## Calculated transverse speed of sound, volume per atom and entropy at 298 K of crystals that contain selenium

The following table gives calculated transverse speed of sound, volume per atom and entropy at 298 K for 16 crystals that contain selenium. The calculations used PET-OMAD-S as implemented in UPET.

<table>
<tr><th>crystal</th><th>structure</th><th>transverse speed of sound (km/s)</th><th>volume per atom (Å³)</th><th>entropy at 298 K (J/(K·mol of atoms))</th></tr>
<tr><td>Sr4Se3S</td><td>Pm-3m</td><td>2.5</td><td>29.0</td><td>40</td></tr>
<tr><td>La2PSe</td><td>P4/mmm</td><td>1.9</td><td>27.1</td><td>39</td></tr>
<tr><td>Zn2CdTeSe2</td><td>P3m1</td><td>1.9</td><td>26.1</td><td>40</td></tr>
<tr><td>TlCuSe2</td><td>I-42d</td><td>1.6</td><td>25.1</td><td>43</td></tr>
<tr><td>MgZnSe2</td><td>P3m1</td><td>2.0</td><td>24.2</td><td>36</td></tr>
<tr><td>Zn2HgSe2S</td><td>I-4m2</td><td>1.9</td><td>23.2</td><td>39</td></tr>
<tr><td>ZnSe</td><td>wurtzite</td><td>2.3</td><td>22.4</td><td>36</td></tr>
<tr><td>GaCuSe2</td><td>I-42d</td><td>2.2</td><td>21.5</td><td>37</td></tr>
<tr><td>Mg5Se4S</td><td>Immm</td><td>3.3</td><td>19.6</td><td>33</td></tr>
<tr><td>Sc2SeS</td><td>P4/mmm</td><td>3.3</td><td>18.3</td><td>29</td></tr>
<tr><td>Ni3Pb2Se2</td><td>R-3m</td><td>1.6</td><td>18.2</td><td>44</td></tr>
<tr><td>Li2Se</td><td>antifluorite</td><td>2.9</td><td>17.5</td><td>26</td></tr>
<tr><td>NiAsSe</td><td>P2_13</td><td>2.8</td><td>16.1</td><td>31</td></tr>
<tr><td>Be2SeS</td><td>P-4m2</td><td>4.0</td><td>15.5</td><td>19</td></tr>
<tr><td>FeSe2</td><td>Pa-3</td><td>3.7</td><td>15.3</td><td>26</td></tr>
<tr><td>Be4SeS3</td><td>P-43m</td><td>4.5</td><td>14.8</td><td>17</td></tr>
</table>

Averaged over the 6 crystals that contain sulfur, the transverse speed of sound is 3.2 km/s, compared with 2.3 km/s for the remaining entries. In most pairs of crystals, the one whose transverse speed of sound is higher has the lower entropy at 298 K. Sr4Se3S has a higher transverse speed of sound than MgZnSe2 (2.5 km/s against 2.0 km/s), yet its entropy at 298 K is higher, at 40 J/(K·mol of atoms) against 36 J/(K·mol of atoms).